**Films that contain arsenic: mean nearest-neighbour distance and surface energy**

In this table, 12 films that contain arsenic appear with their mean nearest-neighbour distance and surface energy. None of the numbers were measured. All were calculated with PET-OMat-S in UPET.

| crystal | crystal structure | film | mean nearest-neighbour distance (Å) | surface energy (J/m²) |
|---|---|---|---|---|
| Cu2As(001) | P4/nmm | 11.9 Å | 2.5353 | 0.63 |
| Ga3Sb2As(100) | I-4m2 | 10.6 Å | 2.5859 | 0.45 |
| GaInAs2(11-20) | R3m | 4.2 Å | 2.4874 | 0.38 |
| GaAs(110) | zinc blende | 4.1 Å | 2.4265 | 0.44 |
| SrNiAgAs2(100) | I-4m2 | 6.4 Å | 2.6192 | 0.65 |
| NbMoAs4(100) | C2/m | 16.8 Å | 2.7149 | 0.15 |
| Mg2As2O7(110) | C2/m | 15.3 Å | 1.7735 | 0.48 |
| Al3Ga2Sb2As3(11-20) | R3m | 8.3 Å | 2.5321 | 0.51 |
| Mn2As(100) | P4/nmm | 5.3 Å | 2.4515 | 1.28 |
| Al2Ga3As3P2(100) | Imm2 | 4.0 Å | 2.3557 | 0.54 |
| BaNi2As2(100) | I4/mmm | 4.1 Å | 2.4717 | 0.54 |
| Al3AsP2(100) | I-4m2 | 5.9 Å | 2.3765 | 0.86 |

Between surface energy and mean nearest-neighbour distance there is no evident trend across the listed crystals. At the top end of the mean nearest-neighbour distance range stands NbMoAs4(100) with 2.7149 Å. The bottom end is Mg2As2O7(110) with 1.7735 Å.